# Maximum atomic spin moment and maximum gap near the Fermi level across point defects in crystals that contain aluminium

Listed here are 11 point defects in crystals that contain aluminium, each with its maximum atomic spin moment and maximum gap near the Fermi level as calculated in SIESTA 5.4.2 at the BLYP level. Before these calculations, all structures were relaxed with PBEsol.

| crystal | crystal structure | defect | max. spin moment of an atom (μB) | max. gap near the Fermi level (eV) |
|---|---|---|---|---|
| AlPO4 | I-4 | Sn-doped, cell of 30 atoms | 0.4 | 3.26 |
| LiAlO2 | P4_12_12 | Al interstitial, cell of 33 atoms | 0.2 | 1.85 |
| Al5BN6 | R3 | Al vacancy (site 2 of 3), cell of 47 atoms | 0.6 | 3.74 |
| AlGa2InO6 | R3 | Ga vacancy (site 1 of 2), cell of 39 atoms | 0.4 | 2.65 |
| BaAlBO3F2 | P-62c | K-doped, cell of 48 atoms | 0.1 | 6.58 |
| Al4Ga3As6P | R3m | As-on-Al antisite (site 1 of 4), cell of 42 atoms | 0.0 | 0.37 |
| AlInP2 | R3m | P vacancy (next to 3 Al and 1 In), cell of 27 atoms | 0.2 | 0.92 |
| AlF3 | ReO3 type | F vacancy, cell of 31 atoms | 0.3 | 5.01 |
| InAlN2 | P3m1 | In vacancy, cell of 35 atoms | 0.6 | 0.73 |
| AlFeO3 | R32 | Mn-doped, cell of 40 atoms | 3.7 | 0.59 |
| AlGaO3 | R3c | Pb-doped, cell of 40 atoms | 0.2 | 1.97 |

The maximum atomic spin moment does not follow the maximum gap near the Fermi level in any recognisable pattern across this set.